This table collects calculated maximum shift of a host atom and defect formation energy for 11 hydrogen interstitials in crystals that contain sulfur, obtained with PET-OMat-S in UPET.

```
crystal     crystal structure                                                                   defect  max. shift of a host atom (Å)  defect formation energy (eV)
MgZnSeS                  P3m1                                         H interstitial, cell of 37 atoms                           0.79                         1.353
FeS2                     Pnnm                                         H interstitial, cell of 49 atoms                           0.09                         1.362
SrS                 rock salt                                         H interstitial, cell of 33 atoms                           0.19                         1.578
Cu3PS4                 Pmn2_1                                         H interstitial, cell of 33 atoms                           0.59                         1.151
LaCuSO                 P4/nmm  H interstitial, +1% biaxial strain in the (001) plane, cell of 33 atoms                           0.34                         1.438
Cu2AgAsS4               I-42m                                         H interstitial, cell of 41 atoms                           0.83                         0.600
Li2S             antifluorite                                         H interstitial, cell of 49 atoms                           0.05                         1.911
SnSeS                  I4_1md                                         H interstitial, cell of 25 atoms                           0.21                         0.257
Mg2PbS3O12             P6_3/m                                         H interstitial, cell of 37 atoms                           0.18                         2.570
NaSbSeS                   R3m                                         H interstitial, cell of 29 atoms                           0.54                         0.699
GaCuS2                  I-42d                                         H interstitial, cell of 33 atoms                           0.45                         1.329
```

Most crystals with a higher defect formation energy show a smaller maximum shift of a host atom, although the pattern is not strict. Against this tendency, the H interstitial in MgZnSeS combines a higher defect formation energy than the H interstitial in SnSeS (1.353 eV against 0.257 eV) with a maximum shift of a host atom that is larger (0.79 Å against 0.21 Å). The mean defect formation energy is 0.770 eV among the 3 crystals that contain selenium and 1.492 eV among the others.

Each defect is neutral, and its energy is defined by exchange of atoms with the pure elements.